The volume per atom and transverse speed of sound shown here for 14 crystals that contain iron were not measured but calculated, with MEAM as implemented in LAMMPS 22 Jul 2025. The mean atomic mass required no calculation of the crystal and was obtained from the formula alone.

```json
[
  {"crystal": "FeCo", "structure": "CsCl type", "volume per atom (Å³)": 11.68, "transverse speed of sound (km/s)": 3.191, "mean atomic mass (u)": 57.4},
  {"crystal": "Fe4Co3Ni", "structure": "Cmmm", "volume per atom (Å³)": 11.62, "transverse speed of sound (km/s)": 2.905, "mean atomic mass (u)": 57.4},
  {"crystal": "MnFeNi2", "structure": "P4mm", "volume per atom (Å³)": 11.56, "transverse speed of sound (km/s)": 2.698, "mean atomic mass (u)": 57.0},
  {"crystal": "MnFe2Co2", "structure": "Fmm2", "volume per atom (Å³)": 11.53, "transverse speed of sound (km/s)": 2.780, "mean atomic mass (u)": 56.9},
  {"crystal": "Fe4Co3", "structure": "R3", "volume per atom (Å³)": 11.53, "transverse speed of sound (km/s)": 2.732, "mean atomic mass (u)": 57.2},
  {"crystal": "Mn2Fe3Co3", "structure": "Pmma", "volume per atom (Å³)": 11.49, "transverse speed of sound (km/s)": 2.700, "mean atomic mass (u)": 56.8},
  {"crystal": "Fe4CoNi3", "structure": "P4mm", "volume per atom (Å³)": 11.45, "transverse speed of sound (km/s)": 2.664, "mean atomic mass (u)": 57.3},
  {"crystal": "MnFeCoNi2", "structure": "Pc", "volume per atom (Å³)": 11.44, "transverse speed of sound (km/s)": 2.873, "mean atomic mass (u)": 57.4},
  {"crystal": "Fe2CoNi", "structure": "P-6m2", "volume per atom (Å³)": 11.44, "transverse speed of sound (km/s)": 2.902, "mean atomic mass (u)": 57.3},
  {"crystal": "FeNi2", "structure": "I4/mmm", "volume per atom (Å³)": 11.34, "transverse speed of sound (km/s)": 2.877, "mean atomic mass (u)": 57.7},
  {"crystal": "MnFe4Ni11", "structure": "Cm", "volume per atom (Å³)": 11.33, "transverse speed of sound (km/s)": 3.076, "mean atomic mass (u)": 57.7},
  {"crystal": "Mn2FeCo2Ni7", "structure": "Pm", "volume per atom (Å³)": 11.27, "transverse speed of sound (km/s)": 3.018, "mean atomic mass (u)": 57.9},
  {"crystal": "FeCoNi2", "structure": "Pmm2", "volume per atom (Å³)": 11.23, "transverse speed of sound (km/s)": 3.046, "mean atomic mass (u)": 58.0},
  {"crystal": "FeCo2Ni", "structure": "P3m1", "volume per atom (Å³)": 11.22, "transverse speed of sound (km/s)": 3.067, "mean atomic mass (u)": 58.1}
]
```

The transverse speed of sound and the mean atomic mass tended to rise together: where the transverse speed of sound was higher, the mean atomic mass was usually higher as well. A comparison of FeCo and Mn2FeCo2Ni7 gave a contrary result: FeCo had a higher transverse speed of sound (3.191 km/s, against 3.018 km/s for Mn2FeCo2Ni7), but its mean atomic mass was lower (57.4 u, against 57.9 u). Another exception involved MnFe2Co2 and Fe4CoNi3. Although MnFe2Co2 had the higher transverse speed of sound, at 2.780 km/s against 2.664 km/s for Fe4CoNi3, its mean atomic mass of 56.9 u was lower than the 57.3 u found for Fe4CoNi3.